**Calculated formation energy and basal-plane phonon-limited resistivity at 300 K of crystals that contain molybdenum**

The table lists the formation energy and basal-plane phonon-limited resistivity at 300 K of 18 crystals that contain molybdenum, which we calculate with r2SCAN in the unnamed plane-wave code.

```
crystal           formation energy (eV/atom)  basal-plane phonon-limited resistivity at 300 K (μΩ cm)
MoSb (WC type)                          0.24                                                       24
TaMo2SiC4 (P3m1)                        0.14                                                       34
W5Mo3 (P4/mmm)                          0.00                                                        6
WMo2 (P-3m1)                            0.00                                                        6
TiTaMo2 (P4mm)                         -0.08                                                       16
TaW2Mo3 (P4/mmm)                       -0.10                                                        5
NbMo2 (P4/mmm)                         -0.11                                                        5
RuMoGe (P-6m2)                         -0.13                                                       14
Ta2VMo3 (P4/mmm)                       -0.15                                                        6
MoC (WC type)                          -0.22                                                        8
Al5Mo (R32)                            -0.26                                                       20
Ti2NiMo (P4/mmm)                       -0.27                                                       27
TiMoGe2 (P4mm)                         -0.28                                                       13
TiMoSi4 (P4/mmm)                       -0.41                                                       20
Mo2SiP (P-6m2)                         -0.51                                                       19
TaMo2CN2 (P-6m2)                       -0.70                                                       17
NbMo2CN2 (P-6m2)                       -0.71                                                       14
Nb2Mo2CN3 (P3m1)                       -0.73                                                       16
```

No clear tendency connects formation energy and basal-plane phonon-limited resistivity at 300 K in the table. Of all entries, MoSb shows the highest formation energy (0.24 eV/atom) and Nb2Mo2CN3 the lowest formation energy (-0.73 eV/atom).